Here we list minimum direct gap, electron affinity and ionisation energy for 10 films with (11-20) faces. The calculations used LDA and were run in GPAW.

```
crystal            crystal structure             film  minimum direct gap (eV)  electron affinity (eV)  ionisation energy (eV)
InCuO2(11-20)               P6_3/mmc            6.6 Å                     0.42                     4.6                   5.007
MgHgS2(11-20)                    R3m            8.1 Å                     1.69                     4.6                   6.258
LiBSe2(11-20)                   P3m1            5.3 Å                     1.18                     4.2                   5.226
Ge2SnTe2Se(11-20)               P3m1            4.1 Å                     0.72                     4.2                   4.782
CsICl2(11-20)                   R-3m            6.0 Å                     2.40                     4.0                   6.191
MgZnSe2(11-20)                   R3m            6.1 Å                     2.22                     3.8                   5.971
Cd2TeS(11-20)                   P3m1            4.3 Å                     2.22                     3.7                   5.947
Si(11-20)                   P6_3/mmc  9.5 Å, H-capped                     1.47                     3.7                   4.855
Na2BrCl(11-20)                  R-3m            4.0 Å                     4.06                     2.4                   6.428
NaCNO(11-20)                     R3m            5.2 Å                     4.41                     1.8                   6.189
```

Sorting by ionisation energy roughly sorts by minimum direct gap too. Crystals with a higher ionisation energy mostly have a larger minimum direct gap. Compare MgHgS2(11-20) and NaCNO(11-20). MgHgS2(11-20) has the higher ionisation energy, 6.258 eV against 6.189 eV. But its minimum direct gap is smaller, 1.69 eV against 4.41 eV. The highest ionisation energy belongs to Na2BrCl(11-20) (6.428 eV). The lowest ionisation energy belongs to Ge2SnTe2Se(11-20) (4.782 eV). CsICl2(11-20) and NaCNO(11-20) have nearly the same ionisation energy (6.191 eV and 6.189 eV). Their minimum direct gap differs clearly: 2.40 eV against 4.41 eV.